Table of minimum direct gaps for crystals that contain nitrogen

For 7 crystals that contain nitrogen, the minimum direct gaps were calculated with PBE0+D3(BJ), using the unnamed plane-wave code, and are given below. All crystals were taken in structures that had already been relaxed with PBE. The column of mean atomic mass was derived from the formulas alone.

| crystal | minimum direct gap (eV) | mean atomic mass (u) |
|---|---|---|
| TaNb2N3 (Cm) | 1.68 | 68 |
| Y2ScInN4 (I-4m2) | 2.56 | 49 |
| YSc2Ga3N6 (Cm) | 2.68 | 39 |
| Sc2Ga3InN6 (Cm) | 3.05 | 41 |
| Sc2AlGa3N6 (Cm) | 3.82 | 34 |
| Ge3N4 (P6_3/m) | 4.04 | 39 |
| Si3N4 (P6_3/m) | 6.68 | 20 |

The calculated minimum direct gap was largest for Si3N4 (6.68 eV) and smallest for TaNb2N3 (1.68 eV). In most cases, a larger minimum direct gap went with a lower mean atomic mass. One counterexample was Sc2Ga3InN6, whose minimum direct gap of 3.05 eV was larger than that of YSc2Ga3N6, at 2.68 eV. Its mean atomic mass, 41 u, was nevertheless higher than the 39 u found for YSc2Ga3N6.